The following table covers 6 point defects in crystals that contain silver and gives their maximum gap near the Fermi level, change in volume per atom and distance to the site's neighbours as calculated with GFN1-xTB in tblite 0.8.0.

```
crystal   crystal structure                                                               defect  max. gap near the Fermi level (eV)  change in volume (%)  mean distance to neighbours (Å)
Ag4Br3Cl              Pm-3m                                           Pb-doped, cell of 32 atoms                               1.897                  1.59                             2.90
AgI                  I4/mmm  Te-doped, −0.8% biaxial strain in the (001) plane, cell of 32 atoms                               1.107                  0.30                             2.83
Cu5AgI6                  Pm                                                             8.33% Te                               2.540                 −1.43                             2.58
ZnAg2I4              Pmn2_1                                           Hg-doped, cell of 28 atoms                               3.023                  0.10                             2.81
AgCl                   R-3m                         25% S, −3% biaxial strain in the (111) plane                               1.023                 −4.53                             2.74
Ag2BrCl                R-3m                   12.5% Zn, −1.5% biaxial strain in the (0001) plane                               1.163                  0.47                             2.89
```

The change in volume per atom and the distance to the site's neighbours mostly increase together across the table. The trend fails for Cu5AgI6 with 8.33% Te against AgCl with 25% S: Cu5AgI6 with 8.33% Te leads in change in volume per atom (−1.43 % against −4.53 %), but its distance to the site's neighbours is smaller (2.58 Å against 2.74 Å). Pb-doped Ag4Br3Cl has the largest change in volume per atom in the table, at 1.59 %, and AgCl with 25% S the smallest, at −4.53 %.